**A table of density and volume per atom for crystals of space group P-3m1**

Below you will find 6 crystals of space group P-3m1, together with their density and volume per atom. These numbers were calculated using the unnamed plane-wave code and PBE. The mean atomic mass is fixed by the formula alone, so it does not depend on the calculations.

| crystal | density (g/cm³) | mean atomic mass (u) | volume per atom (Å³) |
|---|---|---|---|
| Zn3BH9 | 3.55 | 16.62 | 7.8 |
| As3P2 | 4.80 | 57.34 | 19.8 |
| Ca2Ge3 | 3.85 | 59.61 | 25.7 |
| Ge2Br3 | 3.95 | 76.99 | 32.4 |
| Ge2Sb2Se | 5.11 | 93.55 | 30.4 |
| ZrWSe3 | 6.93 | 102.40 | 24.5 |

Of the crystals in the table, ZrWSe3 has the highest density, at 6.93 g/cm³, and Zn3BH9 has the lowest, at 3.55 g/cm³. As a rule, crystals with a higher mean atomic mass also have a higher density, though there are exceptions. Compare Ca2Ge3 with As3P2. Although Ca2Ge3 has the higher mean atomic mass of the two (59.61 u and 57.34 u), its density of 3.85 g/cm³ is lower than the 4.80 g/cm³ of As3P2. You might expect the heavier atoms of Ca2Ge3 to make it denser than As3P2. It is less dense, however, because its volume per atom is larger (25.7 Å³ against 19.8 Å³). Density is mean atomic mass over volume per atom, so the larger volume wins.